Bulk modulus, volume per atom and density for a set of crystals of space group R3

The table lists the bulk modulus, volume per atom and density of 18 crystals of space group R3, calculated with SevenNet-l3i5 in SevenNet. The mean atomic mass is derived from the formula of each crystal and is not a calculated quantity.

\begin{tabular}{lrrrr}
\hline
crystal & bulk modulus (GPa) & volume per atom (Å³) & density (g/cm³) & mean atomic mass (u) \\
\hline
Hg6Se5S & 43.0 & 30.24 & 7.46 & 136 \\
AlGa6Sb7 & 27.4 & 29.55 & 5.21 & 93 \\
Al2Hg3S6 & 35.6 & 25.52 & 5.02 & 77 \\
Co3IrSi4 & 221.1 & 11.62 & 8.60 & 60 \\
Si3Pb3N8 & 143.3 & 13.22 & 7.34 & 58 \\
LaLuYScO6 & 113.6 & 16.05 & 5.63 & 54 \\
ZrHf3Zn4O12 & 144.6 & 11.96 & 7.50 & 54 \\
LuGa3O6 & 169.7 & 10.91 & 7.31 & 48 \\
HfZn2GeO6 & 189.9 & 10.86 & 7.31 & 48 \\
MgZn3Cd2O6 & 109.6 & 13.82 & 5.42 & 45 \\
MnCoSn2O6 & 142.1 & 12.14 & 6.12 & 45 \\
Li2BiSbO6 & 67.5 & 12.44 & 5.88 & 44 \\
ScHfTiCuO6 & 139.4 & 11.76 & 6.08 & 43 \\
CaSc2HfO6 & 149.7 & 12.75 & 5.27 & 40 \\
ZrZn2GeO6 & 177.6 & 11.06 & 5.86 & 39 \\
LuAl3O6 & 191.2 & 9.74 & 6.00 & 35 \\
TiZn2GeO6 & 178.2 & 10.26 & 5.62 & 35 \\
Al3InO6 & 201.5 & 9.73 & 4.98 & 29 \\
\hline
\end{tabular}

At 221.1 GPa, the bulk modulus of Co3IrSi4 is the highest in the set. That of AlGa6Sb7, 27.4 GPa, is the lowest. As a rule, though with exceptions, the crystals with a larger volume per atom have a lower bulk modulus. The tendency does not hold for Co3IrSi4 and TiZn2GeO6. Although Co3IrSi4 has the larger volume per atom, 11.62 Å³ compared with 10.26 Å³, its bulk modulus of 221.1 GPa is higher than the 178.2 GPa of TiZn2GeO6. Likewise, CaSc2HfO6 has a larger volume per atom than ScHfTiCuO6 (12.75 Å³ and 11.76 Å³, respectively), while the bulk modulus of CaSc2HfO6 (149.7 GPa) is higher than that of ScHfTiCuO6 (139.4 GPa). Co3IrSi4 and ScHfTiCuO6 have nearly the same volume per atom (11.62 Å³ and 11.76 Å³), but their bulk modulus differs clearly: 221.1 GPa against 139.4 GPa.